Listed here are 7 crystals of three elements together with their minimum optical phonon frequency, maximum zone-centre phonon frequency without LO shift, effective hole mass and effective electron mass, which were computed with r2SCAN using the unnamed plane-wave code.

| crystal | structure | min. optical phonon at Γ (cm⁻¹) | max. phonon at Γ, no LO shift (cm⁻¹) | hole mass (mₑ) | electron mass (mₑ) |
|---|---|---|---|---|---|
| In3AsP2 | I-4m2 | 57.42 | 321.6 | 0.12 | 0.049 |
| ScIn3C3 | P6_3/mmc | 51.91 | 644.8 | 0.20 | 0.106 |
| GaIn5P6 | P3m1 | 36.34 | 362.1 | 0.21 | 0.114 |
| Zn3HgS4 | P3m1 | 28.29 | 339.7 | 0.50 | 0.164 |
| KLuTe2 | R-3m | 87.35 | 147.6 | 0.33 | 0.459 |
| TiSiC2 | P-4m2 | 274.95 | 774.4 | 1.24 | 0.519 |
| Rb2PtCl6 | Fm-3m | 50.49 | 338.2 | 2.77 | 0.748 |

The effective hole mass and the effective electron mass tend to rise together: where the effective hole mass is larger, the effective electron mass is mostly larger too. Zn3HgS4 and KLuTe2 go against this: Zn3HgS4 has the larger effective hole mass of the two (0.50 mₑ against 0.33 mₑ), yet its effective electron mass is smaller (0.164 mₑ against 0.459 mₑ). For the 3 crystals that contain indium, the mean effective hole mass comes to 0.18 mₑ, and for the others to 1.21 mₑ. At one end of the range stands Rb2PtCl6, whose effective hole mass of 2.77 mₑ is the largest in the table, and at the other end In3AsP2, with 0.12 mₑ.